# Crystals of space group P6_3mc that contain oxygen: computed band gap, effective hole mass, formation energy and effective electron mass

Using VASP at the r2SCAN level, we obtain the band gap, effective hole mass, formation energy and effective electron mass of 8 crystals of space group P6_3mc that contain oxygen, listed in the table.

| crystal | band gap (eV) | hole mass (mₑ) | formation energy (eV/atom) | electron mass (mₑ) |
|---|---|---|---|---|
| Ba3GaPO7 | 3.7 | 1.5 | -2.841 | 0.545 |
| SrSnO3 | 3.0 | 2.0 | -2.229 | 0.374 |
| CaAlAsO | 2.5 | 0.3 | -2.095 | 0.321 |
| CaAlBiO | 1.2 | 0.2 | -1.670 | 0.217 |
| CaAlPO | 2.7 | 0.4 | -2.152 | 0.353 |
| CaHgSO | 1.2 | 0.5 | -1.572 | 0.215 |
| SrPbO3 | 1.8 | 2.2 | -1.679 | 0.409 |
| MgZn4O5 | 1.6 | 1.0 | -1.915 | 0.235 |

- The table shows a tendency for the effective electron mass to increase with the band gap.
- A case that does not fit is the comparison of CaAlPO (band gap 2.7 eV, effective electron mass 0.353 mₑ) with SrPbO3 (band gap 1.8 eV, effective electron mass 0.409 mₑ), where the larger band gap is accompanied by a smaller effective electron mass.
- The mean effective electron mass is 0.276 mₑ among the 4 crystals that contain calcium and 0.391 mₑ among the others.